## Table of elastic constant C33, elastic constant C12 and maximum zone-centre phonon frequency without LO shift for crystals that contain indium

Listed are 9 crystals that contain indium with their elastic constant C33, elastic constant C12 and maximum zone-centre phonon frequency without LO shift, all calculated with SevenNet-0 as implemented in SevenNet.

\begin{tabular}{lrrr}
\hline
crystal & C33 (GPa) & C12 (GPa) & max. phonon at Γ, no LO shift (cm⁻¹) \\
\hline
Li6AlIn5 (P3m1) & 52.59 & 29.5 & 274 \\
In6Pt (P4/mmm) & 60.90 & 45.3 & 126 \\
In2TeS (R-3m) & 62.85 & 51.6 & 113 \\
In6AsP5 (P-4m2) & 85.59 & 33.1 & 307 \\
InNiAu (P3m1) & 107.85 & 117.6 & 150 \\
Al3In5P8 (R3m) & 109.01 & 47.0 & 413 \\
ZnInNiSn (P3m1) & 124.12 & 62.6 & 236 \\
ScZnInO4 (R3m) & 202.31 & 148.2 & 585 \\
Al2InB3N6 (P3m1) & 525.50 & 154.7 & 1211 \\
\hline
\end{tabular}

Where the maximum zone-centre phonon frequency without LO shift is higher, the elastic constant C33 is mostly higher too. The tendency does not hold for Li6AlIn5 and In2TeS. With a higher maximum zone-centre phonon frequency without LO shift (274 cm⁻¹ against 113 cm⁻¹), Li6AlIn5 still has a lower elastic constant C33 (52.59 GPa against 62.85 GPa). Al2InB3N6 has the highest maximum zone-centre phonon frequency without LO shift in the table (1211 cm⁻¹), and In2TeS has the lowest maximum zone-centre phonon frequency without LO shift (113 cm⁻¹). Averaged over the 3 crystals that contain aluminium, the maximum zone-centre phonon frequency without LO shift is 633 cm⁻¹, compared with 253 cm⁻¹ for the rest. Whether all of these crystals can be made is beyond what such calculations show. A few exist only as computed structures.